Table of mean nearest-neighbour distance and lattice parameter c for crystals with the wurtzite structure

The table lists mean nearest-neighbour distance and lattice parameter c for 18 crystals with the wurtzite structure, calculated at the PET-MAD-S 1.6 level with UPET 0.3.1.

| crystal | mean nearest-neighbour distance (Å) | c (Å) |
|---|---|---|
| BeO | 1.64 | 4.372 |
| LiF | 1.86 | 4.746 |
| BP | 1.96 | 5.298 |
| GeC | 1.97 | 5.310 |
| SnC | 2.18 | 5.834 |
| NbN | 1.98 | 6.098 |
| BiAs | 2.75 | 6.114 |
| CuCl | 2.30 | 6.254 |
| GaP | 2.36 | 6.341 |
| AlP | 2.37 | 6.355 |
| CuSe | 2.36 | 6.494 |
| LiBr | 2.53 | 6.709 |
| InP | 2.56 | 6.852 |
| GaGe | 2.43 | 7.218 |
| GePb | 2.75 | 7.441 |
| MgTe | 2.80 | 7.469 |
| InSi | 2.57 | 7.598 |
| InSe | 2.76 | 8.781 |

Where the mean nearest-neighbour distance is larger, the lattice parameter c is mostly larger too. BiAs and GaGe go against this tendency: BiAs has the larger mean nearest-neighbour distance (2.75 Å against 2.43 Å), yet its lattice parameter c is smaller (6.114 Å against 7.218 Å). The mean nearest-neighbour distance barely separates BiAs (2.75 Å) from InSe (2.76 Å). The lattice parameter c does: 6.114 Å against 8.781 Å. The lattice parameter c ranges from 4.372 Å for BeO to 8.781 Å for InSe. For the 3 crystals that contain indium, the mean lattice parameter c comes to 7.744 Å, while the other crystals give 6.137 Å.